Elastic constant C11, elastic constant C33, shear modulus and transverse speed of sound of crystals of space group P3m1 from calculation

For 19 crystals of space group P3m1, the elastic constant C11, elastic constant C33, shear modulus and transverse speed of sound listed here were calculated with PET-OMAD-S, using UPET 0.3.1.

| crystal | C11 (GPa) | C33 (GPa) | shear modulus (GPa) | transverse speed of sound (km/s) |
|---|---|---|---|---|
| ZrHf2C2N | 443 | 416.16 | 163.01 | 3.830 |
| HfTiVN3 | 427 | 395.20 | 140.26 | 3.933 |
| ZrTiNbN3 | 423 | 371.69 | 130.93 | 4.262 |
| HfTaWN3 | 467 | 399.49 | 106.31 | 2.631 |
| Si2Ge3C | 152 | 201.19 | 50.84 | 3.405 |
| Ga6As5P | 124 | 133.67 | 38.07 | 2.726 |
| Al2AsP | 130 | 147.95 | 37.78 | 3.510 |
| Al2InAs3 | 109 | 121.37 | 30.58 | 2.628 |
| Y2AlInN4 | 175 | 159.06 | 30.02 | 2.435 |
| GaInAs2 | 99 | 120.87 | 29.34 | 2.321 |
| Zn2CdS3 | 108 | 129.70 | 26.62 | 2.438 |
| InAuPdSb | 116 | 169.89 | 24.99 | 1.530 |
| Ga3In4BSb8 | 73 | 99.33 | 21.31 | 1.927 |
| ZnHgSeS | 80 | 116.95 | 20.63 | 1.766 |
| MgZnBeTe3 | 75 | 90.39 | 19.86 | 2.030 |
| MgZnTe2 | 62 | 77.29 | 15.44 | 1.817 |
| Hg6Te3Se2S | 62 | 75.35 | 12.34 | 1.249 |
| MgHg3Se2S2 | 70 | 79.22 | 11.99 | 1.340 |
| HgCdTe2 | 56 | 66.15 | 11.69 | 1.306 |

At the top of the range in shear modulus stands ZrHf2C2N with 163.01 GPa, while HgCdTe2, with 11.69 GPa, sits at the bottom. As a rule, the elastic constant C11 tends to be higher where the shear modulus is higher. For Ga6As5P, the shear modulus of 38.07 GPa exceeds the 30.02 GPa of Y2AlInN4, yet its elastic constant C11 is lower, 124 GPa against 175 GPa, contrary to the trend.